Below you find the gap between filled and empty levels and maximum atomic spin moment of 9 point defects in crystals that contain boron. None of these values were measured. They were calculated with rev-vdW-DF2 in VASP 6.6.1.

```
crystal,crystal structure,defect,gap between filled and empty levels (eV),max. spin moment of an atom (μB)
BN,P-6m2,"N interstitial, cell of 49 atoms",0.00,0.135
BP,P-6m2,"C-doped, cell of 36 atoms",0.00,0.034
InB5N6,Cm,16.7% C,0.00,0.318
GaBS2,P-6m2,"B vacancy, cell of 31 atoms",0.00,0.217
Al2GaBN4,Pm,"B vacancy, cell of 31 atoms",0.02,0.214
AlB3N4,Pm,"Ge-doped, cell of 32 atoms",0.13,0.233
AlBN2,Cm,"C-doped, cell of 36 atoms",0.20,0.321
BPS4,I222,"P-on-S antisite, +2.4% biaxial strain in the (001) plane, cell of 36 atoms",0.47,0.311
ScB7N8,Cm,"N vacancy (site 4 of 8), cell of 47 atoms",0.53,0.384
```

A pattern appears when we sort by maximum atomic spin moment. As the maximum atomic spin moment becomes larger, the gap between filled and empty levels mostly becomes larger. Some crystals may break the pattern. Take InB5N6 with 16.7% C and the B vacancy in Al2GaBN4 as a counterexample. Their maximum atomic spin moment values are 0.318 μB and 0.214 μB. Their gap between filled and empty levels values are 0.00 eV and 0.02 eV. So InB5N6 with 16.7% C has the larger maximum atomic spin moment, but its gap between filled and empty levels is smaller.